## Crystals of space group Cm: density and mean nearest-neighbour distance

The numbers below are calculated, not measured: density and mean nearest-neighbour distance for 20 crystals of space group Cm, obtained with r2SCAN in GPAW 26.7.0.

```
crystal,density (g/cm³),mean nearest-neighbour distance (Å)
Ta3W3C5,15.345,2.16
Nb2W2Mo,13.013,2.76
PtW2Si3,12.520,2.54
Ta3Nb3As5P,9.859,2.59
Hf2Nb2Mo2C5,9.760,2.12
Hf2Ti2CN3,9.709,2.19
Ta3Nb3AsP5,9.014,2.54
TaMo2Si5Ge,7.686,2.62
Si2GePb5,7.316,2.73
NbMo2Si5Ge,6.525,2.62
LaTa2AlO8,6.281,1.92
Cd6Te4SeS,5.582,2.69
Ga5Sb4As,5.506,2.58
Cd3Te2S,5.490,2.66
Zr2HfTiSi8,5.467,2.54
Ge5Sn,5.394,2.49
Al2In4SbAs5,5.093,2.56
Si4Ge5Sn2C,4.691,2.28
Si3GeSnC,4.195,2.14
Ge2Sb2S5,4.086,2.45
```

- For these crystals, knowing the mean nearest-neighbour distance doesn't tell you much about the density.
- Compare Hf2Nb2Mo2C5 and Si3GeSnC. Their mean nearest-neighbour distance is almost equal, 2.12 Å and 2.14 Å, while the density is 9.760 g/cm³ for Hf2Nb2Mo2C5 and 4.195 g/cm³ for Si3GeSnC.
- Of all the entries, LaTa2AlO8 has the smallest mean nearest-neighbour distance (1.92 Å), while Nb2W2Mo has the largest (2.76 Å).